### Crystals that contain chromium: net spin moment per atom and Fermi velocity

We calculate the net spin moment per atom and Fermi velocity of 12 crystals that contain chromium with PBEsol, running Quantum ESPRESSO, and collect the results in this table. A prior relaxation with PBE provides the crystal structures for these calculations. The mean atomic mass column needs only the formula of each crystal, not a calculation.

```
crystal  structure  net moment per atom (μB)  mean Fermi velocity (×10⁵ m/s)  mean atomic mass (u)
Cr2HF        P-4m2                       1.4                             1.4                  31.0
CrFeCN        P3m1                       0.6                             2.4                  33.5
ZrCrN2      P4/mmm                       0.7                             5.4                  42.8
Cr2AsP       P-6m2                       1.1                             3.2                  52.5
HfCrCN      P4/mmm                       0.6                             3.9                  64.1
HfCrN2      P4/mmm                       0.7                             5.7                  64.6
CrSe     NiAs type                       1.9                             3.4                  65.5
CrWN2         P3m1                       0.4                             2.6                  66.0
MnCrTe2        R3m                       2.2                             3.5                  90.5
CrNiTe2        R3m                       0.7                             3.5                  91.5
CrCdTe2        R3m                       1.0                             3.3                 104.9
CrWSb2       P-3m1                       0.9                             2.6                 119.8
```

The table's highest Fermi velocity belongs to HfCrN2 (5.7 ×10⁵ m/s), its lowest to Cr2HF (1.4 ×10⁵ m/s). Across these crystals, the mean atomic mass and the Fermi velocity do not relate in any obvious pattern. HfCrN2 and CrSe match closely in mean atomic mass (64.6 u against 65.5 u) and still differ clearly in Fermi velocity (5.7 ×10⁵ m/s against 3.4 ×10⁵ m/s).